### Crystals of space group P3m1: density, volume per atom and formation energy

For 8 crystals of space group P3m1, I give the density, volume per atom and formation energy below. These are calculated values, obtained with PBEsol as implemented in GPAW.

| crystal | density (g/cm³) | volume per atom (Å³) | formation energy (eV/atom) |
|---|---|---|---|
| Zn3SiS | 4.6 | 18.365 | −0.0652 |
| BeCdTeSe | 5.5 | 24.869 | −0.3387 |
| TaSi5SnC5 | 5.5 | 12.617 | 0.1929 |
| Cd3Te2S | 5.6 | 30.598 | −0.4268 |
| NbGeC2 | 6.1 | 12.935 | 0.2529 |
| Tl2Pt4P3I3 | 10.1 | 22.820 | −0.2663 |
| CoCuAuSn | 10.9 | 16.698 | 0.1697 |
| Rh3Ru7 | 12.6 | 13.408 | −0.0005 |

I see a tendency for a larger volume per atom to go with a lower formation energy. It is not without exceptions. NbGeC2 and TaSi5SnC5 do not fit the tendency. With 12.935 Å³ against 12.617 Å³, NbGeC2 has the larger volume per atom, while its formation energy of 0.2529 eV/atom is higher than the 0.1929 eV/atom of TaSi5SnC5. The volume per atom is largest for Cd3Te2S and smallest for TaSi5SnC5, at 30.598 Å³ and 12.617 Å³ respectively.